Listed below are 7 point defects in crystals that contain cadmium with their outward shift of the neighbours and maximum gap near the Fermi level. All values were calculated with r2SCAN in the unnamed code.

\begin{tabular}{lrrrr}
\hline
crystal & crystal structure & defect & mean outward shift of neighbours (Å) & max. gap near the Fermi level (eV) \\
\hline
CdSnO3 & R32 & Sn vacancy, cell of 29 atoms & 0.22 & 0.70 \\
Cd2SiGeO6 & R3 & Cd-on-Ge antisite, cell of 40 atoms & 0.21 & 1.80 \\
Zn3CdHg3Te7 & R3m & Hg-on-Zn antisite (site 3 of 3), cell of 42 atoms & 0.15 & 0.30 \\
Cd6SeS5 & P3m1 & Se-on-S antisite (site 5 of 5), cell of 36 atoms & 0.09 & 1.27 \\
MgZn3Cd2O6 & Cm & Cd vacancy (site 1 of 2), cell of 35 atoms & 0.05 & 1.00 \\
SrCaCd4P4 & C2/m & Cd vacancy (site 1 of 2), cell of 29 atoms & 0.02 & 1.30 \\
Zn3CdO4 & P3m1 & O vacancy (site 3 of 8), cell of 47 atoms & -0.18 & 0.47 \\
\hline
\end{tabular}

The outward shift of the neighbours is largest for the Sn vacancy in CdSnO3 (0.22 Å) and smallest for the O vacancy in Zn3CdO4 (-0.18 Å). Within this table, the outward shift of the neighbours gives no clear indication of the maximum gap near the Fermi level. For the 3 crystals that contain zinc, the mean outward shift of the neighbours is 0.01 Å. For the remaining ones, it is 0.14 Å.